For 12 point defects in crystals that contain titanium, the table gives the distance to the site's neighbours and density of states near the Fermi level. The calculations used r2SCAN as implemented in VASP.

```
crystal      crystal structure                      defect  mean distance to neighbours (Å)  DOS within 0.4 eV of the Fermi level (states/eV per atom)
TiB2                    P6/mmm  Zr-doped, cell of 54 atoms                             2.43                                                        0.1
Hf2TiC3                  P-3m1   V-doped, cell of 24 atoms                             2.19                                                        0.2
Zr4TiCN4                  Immm                     12.5% O                             2.37                                                        0.3
Ti3Ta3Al2C4               P3m1                     11.1% V                             2.01                                                        0.4
HfTi2CN2                  Immm                      25% Bi                             2.41                                                        0.4
Ti3NbAl2C2                P3m1  Zr-doped, cell of 32 atoms                             2.28                                                        0.4
Ti7C2N5                   C2/m                       20% P                             2.40                                                        0.4
ZrTi3N4                  Pm-3m  Hf-doped, cell of 32 atoms                             2.15                                                        0.4
TiNbCN                   P-6m2                    16.7% Mn                             2.06                                                        0.5
HfTiVN3                  P-3m1                      25% Zr                             2.26                                                        0.5
Ti4AlSi3                I4/mmm                    16.7% As                             2.77                                                        0.6
TiRu                 CsCl type                      25% Zn                             2.64                                                        0.6
```

We find no clear link between the density of states near the Fermi level and the distance to the site's neighbours here. Of all entries, Ti4AlSi3 with 16.7% As has the largest distance to the site's neighbours (2.77 Å). Ti3Ta3Al2C4 with 11.1% V has the smallest (2.01 Å).